For 8 antimony-doped crystals, we calculated the substitution energy, change in volume per atom, distance to the site's neighbours and maximum gap near the Fermi level using PBE as implemented in GPAW, and the results are collected here.

| crystal | crystal structure | defect | substitution energy (eV) | change in volume (%) | mean distance to neighbours (Å) | max. gap near the Fermi level (eV) |
|---|---|---|---|---|---|---|
| SiGe5N8 | I-4 | Sb-doped, cell of 28 atoms | 3.4 | 3.75 | 2.051 | 1.2 |
| Si | diamond | Sb-doped, cell of 32 atoms | 1.0 | 1.43 | 2.586 | 0.5 |
| Si5Ge | C2/m | Sb-doped, cell of 24 atoms | 0.9 | 1.42 | 2.597 | 0.5 |
| AlGa2As3 | C222 | Sb-doped, cell of 24 atoms | 0.7 | 2.03 | 2.625 | 0.5 |
| Si4Ge3Sn | Cm | Sb-doped, cell of 32 atoms | 0.5 | 0.14 | 2.637 | 0.2 |
| Cd2HgS3 | Imm2 | Sb-doped, cell of 30 atoms | 2.0 | 2.11 | 2.743 | 0.2 |
| CdTe | zinc blende | Sb-doped, cell of 32 atoms | 1.5 | -0.24 | 2.778 | 0.5 |
| BiSeI | Pnma | Sb-doped, cell of 24 atoms | 0.3 | -0.47 | 2.948 | 1.5 |

As a general tendency, the substitution energy is higher in crystals whose change in volume per atom is larger. For Sb-doped AlGa2As3 and Sb-doped CdTe the pattern is reversed: Sb-doped AlGa2As3 leads in change in volume per atom (2.03 % against -0.24 %), yet its substitution energy is lower (0.7 eV against 1.5 eV). Sb-doped SiGe5N8 shows the highest substitution energy in the table, at 3.4 eV, while Sb-doped BiSeI shows the lowest, at 0.3 eV. All defects are treated as neutral, with energies given for exchange of atoms with the pure elements.